**Survey of ionisation energy, electron affinity and minimum direct gap in films with (001) faces**

For 12 films with (001) faces, the ionisation energy, electron affinity and minimum direct gap were calculated with PBEsol in Quantum ESPRESSO 7.5. The results follow.

| crystal | crystal structure | film | ionisation energy (eV) | electron affinity (eV) | minimum direct gap (eV) |
|---|---|---|---|---|---|
| ZnO(001) | rock salt | 8.5 Å | 5.2 | 4.4 | 2.28 |
| Bi2O3(001) | Pccn | 11.2 Å | 5.6 | 3.9 | 1.68 |
| Li4NF(001) | I4_1/a | 7.4 Å | 2.5 | 1.5 | 1.09 |
| Zr2N2O(001) | – | 8 Å, O at the surface | 5.4 | 3.7 | 2.02 |
| Ta2O5(001) | C2/c | 10.7 Å | 7.9 | 5.2 | 2.72 |
| AgReO4(001) | I4_1/a | 11.3 Å | 7.1 | 5.1 | 2.09 |
| Na3PSeS3(001) | – | 14 Å, Se at the surface | 5.8 | 3.7 | 2.12 |
| Sn(001) | diamond | 6.5 Å, H-capped | 5.0 | 3.9 | 1.16 |
| Cs2Se(001) | Pnma | 10.7 Å | 2.8 | 1.2 | 1.73 |
| ZnWO4(001) | P2/c | 7.4 Å | 7.6 | 5.5 | 2.09 |
| Hf2N2O(001) | C2/c | 9.6 Å | 2.7 | 1.9 | 0.98 |
| LiAlO2(001) | P4_12_12 | 11.0 Å | 6.3 | 2.5 | 3.86 |

Where the ionisation energy is higher, the minimum direct gap is mostly larger too. Compare AgReO4(001) and ZnO(001). The ionisation energy is higher for AgReO4(001) (7.1 eV) than for ZnO(001) (5.2 eV), while the minimum direct gap is smaller for AgReO4(001) (2.09 eV) than for ZnO(001) (2.28 eV). Crystals that contain nitrogen, 3 in number, show a mean minimum direct gap of 1.36 eV, while the others show 2.19 eV.